I ran PET-MAD-S 1.6+D3(BJ) calculations in UPET for 11 crystals with the cubic perovskite structure, and the table gives their density and lattice parameter a. I did not calculate the mean atomic mass. It comes directly from the chemical formula.

| crystal | density (g/cm³) | a (Å) | mean atomic mass (u) |
|---|---|---|---|
| NaMgF3 | 2.99 | 3.869 | 21 |
| RbMgF3 | 4.21 | 4.038 | 33 |
| BaSnO3 | 7.23 | 4.118 | 61 |
| CsMgF3 | 4.89 | 4.175 | 43 |
| CsSnCl3 | 3.50 | 5.536 | 72 |
| CaTiO3 | 3.99 | 3.838 | 27 |
| KTaO3 | 7.04 | 3.983 | 54 |
| SrTiO3 | 5.16 | 3.893 | 37 |
| BaTiO3 | 6.14 | 3.981 | 47 |
| CsSnI3 | 4.47 | 6.171 | 126 |
| KMgF3 | 3.22 | 3.958 | 24 |

- The lattice parameter a is largest for CsSnI3 (6.171 Å) and smallest for CaTiO3 (3.838 Å).
- Where the mean atomic mass is higher, the lattice parameter a is mostly larger too.
- An exception to this is KTaO3. Its mean atomic mass (54 u) is higher than that of CsMgF3 (43 u), yet its lattice parameter a (3.983 Å) is smaller than the 4.175 Å of CsMgF3.
- The mean lattice parameter a is 5.294 Å for the 3 crystals that contain caesium and 3.960 Å for all other crystals in the table.